### Distance to the site's neighbours and density of states near the Fermi level across point defects in crystals that contain silicon, computed values

Each of the 12 point defects in crystals that contain silicon in the table was calculated with PBEsol in VASP, and the columns give the distance to the site's neighbours and density of states near the Fermi level that came out.

\begin{tabular}{lrrrr}
\hline
crystal & crystal structure & defect & mean distance to neighbours (Å) & DOS within 0.4 eV of the Fermi level (states/eV per atom) \\
\hline
SiP2 & Pa-3 & B-doped, cell of 24 atoms & 2.08 & 0.213 \\
CaSi & Cmcm & Ga-doped, cell of 32 atoms & 2.50 & 0.415 \\
Si7Ge & R3 & As-doped, −1.5\% biaxial strain in the (0001) plane, cell of 32 atoms & 2.43 & 0.195 \\
NiSi & Pmmn & Al-doped, cell of 32 atoms & 2.42 & 0.255 \\
Ta2Si3C5 & I-4m2 & 20\% N & 2.02 & 0.482 \\
Si5GeC4 & Cm & As-doped, cell of 30 atoms & 2.30 & 0.142 \\
Ni2PtIrSi4 & Pm & 25\% Ge & 2.45 & 0.318 \\
PdPtSi2 & P2\_1/m & 12.5\% Ag & 2.69 & 0.271 \\
PtSi & Pnma & 25\% Ga & 2.63 & 0.214 \\
NiPt3Si4 & Pm & 12.5\% As & 2.63 & 0.310 \\
SiSn & P3m1 & 16.7\% Mg & 2.84 & 0.234 \\
Si4Ge3Sn2C3 & Pmm2 & Al-doped, cell of 24 atoms & 2.39 & 0.119 \\
\hline
\end{tabular}

Knowing the distance to the site's neighbours of a crystal in this table tells you little about its density of states near the Fermi level. If we split the table into the 3 crystals that contain germanium and the rest, the mean density of states near the Fermi level comes out at 0.152 states/eV per atom and 0.301 states/eV per atom respectively. Ta2Si3C5 with 20% N has the highest density of states near the Fermi level in the table, at 0.482 states/eV per atom, and Al-doped Si4Ge3Sn2C3 has the lowest density of states near the Fermi level, at 0.119 states/eV per atom.